Given: the volume per atom and density of 13 crystals of space group P1, as calculated with PBE in VASP. The mean atomic mass needs no calculation of the crystal. The formula gives it.

| crystal | volume per atom (Å³) | mean atomic mass (u) | density (g/cm³) |
|---|---|---|---|
| SnPb2S3 | 26.8 | 104.88 | 6.49 |
| CdP | 19.9 | 71.69 | 5.99 |
| Zn2BeTe3 | 27.1 | 87.10 | 5.34 |
| AlGaInTlP4 | 23.9 | 67.48 | 4.70 |
| Ga3AsP2 | 21.8 | 57.67 | 4.39 |
| Mg4Au | 26.8 | 58.84 | 3.65 |
| Mg5Se2 | 23.8 | 39.92 | 2.78 |
| BaAlH6 | 14.8 | 21.30 | 2.39 |
| Be3S5 | 16.7 | 23.42 | 2.33 |
| Si4Cl | 23.4 | 29.56 | 2.10 |
| Li3S2 | 15.6 | 16.99 | 1.81 |
| LiBe2 | 9.4 | 8.32 | 1.47 |
| Li2H | 11.6 | 4.96 | 0.71 |

Of these, SnPb2S3 has the highest density (6.49 g/cm³) and Li2H the lowest density (0.71 g/cm³). Where the density is higher, the mean atomic mass tends to be higher as well. BaAlH6 and Si4Cl go against it. Although the density of BaAlH6 (2.39 g/cm³) is higher than that of Si4Cl (2.10 g/cm³), its mean atomic mass (21.30 u) is lower than the 29.56 u of Si4Cl. The lower density of Si4Cl comes from the room its atoms take up: volume per atom 23.4 Å³, compared with 14.8 Å³ for BaAlH6. This outweighs their greater mass. The 3 crystals that contain lithium have a mean density of 1.33 g/cm³, the others one of 4.02 g/cm³.